**Crystals of space group Cmmm that contain platinum: lattice parameter b and volume per atom**

The table below lists the lattice parameter b and volume per atom of 6 crystals of space group Cmmm that contain platinum, calculated at the PBEsol level with CP2K. The mean atomic mass column comes from the formula alone and involves no calculation.

| crystal | mean atomic mass (u) | b (Å) | volume per atom (Å³) |
|---|---|---|---|
| LaNiPt4 | 163.0 | 8.92 | 17.49 |
| Al8CoCuPt2 | 60.7 | 8.44 | 16.51 |
| Al8CoCuPtRh | 53.0 | 8.42 | 16.33 |
| LaNi4Pt | 94.8 | 9.01 | 14.69 |
| Fe2PdPt | 103.3 | 7.42 | 13.47 |
| Al4Ni3Pt | 59.9 | 11.66 | 12.48 |

- The volume per atom and the lattice parameter b do not appear to be related in any consistent way here.
- The 3 crystals that contain nickel have a mean lattice parameter b of 9.86 Å, against 8.09 Å for the remainder.
- For lattice parameter b, the extremes are Al4Ni3Pt at 11.66 Å and Fe2PdPt at 7.42 Å, the former being the largest and the latter the smallest in the table.